## Density of states near the Fermi level and Fermi velocity of crystals of two elements

Below are 13 crystals of two elements. The columns give their density of states near the Fermi level and Fermi velocity. These values come from rSCAN calculations in Quantum ESPRESSO 7.5. The structures used here come from a relaxation with PBE.

| crystal | structure | DOS within 0.2 eV of the Fermi level (states/eV per atom) | mean Fermi velocity (×10⁵ m/s) |
|---|---|---|---|
| CoSi | CsCl type | 0.3 | 4.62 |
| FeCo | CsCl type | 0.2 | 7.69 |
| TiCo | CsCl type | 0.6 | 4.29 |
| RuMo | P-3m1 | 0.9 | 4.55 |
| RuMo | R-3m | 1.0 | 5.60 |
| CoSi | rock salt | 0.7 | 4.71 |
| CuO | rock salt | 0.7 | 4.58 |
| RuMo | WC type | 0.9 | 5.18 |
| AlCo | CsCl type | 0.4 | 2.99 |
| WSi2 | fluorite | 0.7 | 4.94 |
| NbC | WC type | 0.8 | 3.73 |
| NiPd | R-3m | 0.9 | 3.71 |
| CoSi | zinc blende | 0.5 | 6.15 |

The density of states near the Fermi level ranges from 0.2 states/eV per atom to 1.0 states/eV per atom. The low end is FeCo. The high end is RuMo (R-3m). There is no clear trend of the density of states near the Fermi level with the Fermi velocity in this table. Compare CoSi (CsCl type) with CoSi (rock salt). Their Fermi velocities are close, 4.62 ×10⁵ m/s and 4.71 ×10⁵ m/s. Their densities of states near the Fermi level are not, 0.3 states/eV per atom and 0.7 states/eV per atom.